Density and volume per atom of selected crystals of four elements

Using VASP at the PBE+D3(BJ) level, the density and volume per atom were obtained for 16 crystals of four elements. They are listed below.

| crystal | structure | density (g/cm³) | volume per atom (Å³) |
|---|---|---|---|
| LiNbNCl | P-6m2 | 4.90 | 12.644 |
| Ca2MgCdF8 | Pmm2 | 4.01 | 12.713 |
| NbMoSe2S2 | R3m | 6.00 | 18.941 |
| NbWTeS3 | P3m1 | 7.22 | 19.190 |
| TaReSn2S8 | Pmm2 | 5.84 | 20.401 |
| Pt4Te3Se2S3 | P3m1 | 9.48 | 20.696 |
| W2Mo2Te3S5 | Cm | 7.33 | 20.804 |
| Pt3Sn2Se8S2 | P-3m1 | 7.82 | 21.500 |
| HfNbPtSe6 | P3m1 | 7.89 | 21.976 |
| BaSnTeO2 | P4/mmm | 6.17 | 22.354 |
| AlGa2InS4 | P3m1 | 3.77 | 22.524 |
| WMo3Te5Se3 | Pm | 8.22 | 22.667 |
| K2CaH2Cl2 | P4/mmm | 1.76 | 25.825 |
| ScSbTe2Se | C2/m | 5.86 | 28.369 |
| NbBi2SbI2 | P-6m2 | 8.64 | 28.399 |
| CuBiSbCl | P3m1 | 6.07 | 29.406 |

Of all the entries, Pt4Te3Se2S3 has the highest density, at 9.48 g/cm³. The lowest is that of K2CaH2Cl2, at 1.76 g/cm³. No consistent trend connects the density with the volume per atom in the table. To obtain the density, divide the mean atomic mass (in u) by the volume per atom (in Å³) and multiply by 1.6605 to convert to g/cm³. The mean density is 8.40 g/cm³ over the 3 crystals that contain platinum and 5.83 g/cm³ over the remainder. These results say nothing about whether every crystal listed can actually be made. Some of them exist only on paper.